# Maximum gap near the Fermi level and defect formation energy across point defects in crystals that contain oxygen

The table below lists maximum gap near the Fermi level and defect formation energy for 11 point defects in crystals that contain oxygen. These are calculated values, obtained with LDA using CP2K.

| crystal | crystal structure | defect | max. gap near the Fermi level (eV) | defect formation energy (eV) |
|---|---|---|---|---|
| MgSn3O4 | I4mm | Mg-on-Sn antisite (site 2 of 2), cell of 32 atoms | 1.386 | -1.7 |
| SiO2 | P4_2/mnm | O vacancy, cell of 23 atoms | 3.729 | 7.0 |
| CaCdO2 | P4/mmm | O vacancy (next to 4 Ca and 2 Cd), cell of 31 atoms | 0.547 | 4.9 |
| MgSnO2 | Pm | O vacancy (site 5 of 6), cell of 23 atoms | 1.000 | 5.2 |
| GeSnO4 | Cmmm | Ge-on-Sn antisite, cell of 24 atoms | 0.964 | -0.2 |
| Al2CdSnO6 | P-3m1 | O vacancy (next to 1 Al), cell of 29 atoms | 1.470 | 1.9 |
| GeO2 | P4_2/mnm | O vacancy, cell of 23 atoms | 1.562 | 2.2 |
| Hg2SO4 | P2/c | S vacancy, cell of 27 atoms | 0.924 | 8.3 |
| Ag2O | P4_2/nnm | O vacancy, +1.5% biaxial strain in the (001) plane, cell of 23 atoms | 0.682 | 0.4 |
| GeSnO2 | P4/nmm | Ge vacancy, cell of 31 atoms | 0.571 | 1.1 |
| ZrO2 | P2_1/c | O vacancy (3-fold site), cell of 23 atoms | 2.942 | 1.0 |

The maximum gap near the Fermi level does not say much about the defect formation energy here. The two do not follow any clear pattern. Of all the entries, the S vacancy in Hg2SO4 comes out with the highest defect formation energy (8.3 eV) and the Mg-on-Sn antisite in MgSn3O4 with the lowest (-1.7 eV).

The defects are neutral, and their energies are for atoms exchanged with the pure elements.